A table of minimum direct gap and mean nearest-neighbour distance for crystals that contain calcium

Using SIESTA with PBE, we calculated the minimum direct gap and mean nearest-neighbour distance of 9 crystals that contain calcium. The results are tabulated here. These results do not establish that every crystal listed can be made, and some are known only from calculations.

```
crystal,structure,minimum direct gap (eV),mean nearest-neighbour distance (Å)
CaClF,P6_3/mmc,5.64,2.53
BaCaZr2O6,I-42m,3.61,2.22
CaMgI2F2,R-3m,3.13,2.38
CaTiO3,P4mm,2.88,1.98
Ca3H2I4,I4/mmm,2.79,2.65
CaTe,P6_3/mmc,2.63,3.14
SrCaTeS,R3m,2.48,3.04
CaMg2N2,P-3m1,1.87,2.24
SrCaSn2O6,P4/mmm,1.47,2.22
```

Across these crystals, minimum direct gap does not follow mean nearest-neighbour distance in any evident way.